### Results for films with (100) faces: work function and surface energy

This table contains 9 films with (100) faces together with their work function and surface energy. None of the values were taken from elsewhere, since I calculated all of them with PBEsol in GPAW.

```
crystal,crystal structure,film,work function (eV),surface energy (J/m²)
Al2Cd(100),Immm,7.2 Å,4.05,0.9
MgAg3(100),I4/mmm,4.1 Å,4.20,1.1
YNiSi3(100),Cmmm,5.8 Å,4.37,1.8
W3Si5Ge(100),Fmm2,9.1 Å,4.45,2.4
Au3Bi(100),Pmmn,9.1 Å,4.53,1.1
VW3Si6Ge2(100),C2/m,3.9 Å,4.64,2.2
SnP(100),I4mm,5.7 Å,4.82,0.8
CoNiSi4(100),C2/m,6.2 Å,5.06,1.5
Ta2FeO6(100),P4_2/mnm,9.6 Å,5.18,1.1
```

Comparing the surface energy with the work function, I did not see a consistent pattern in these crystals.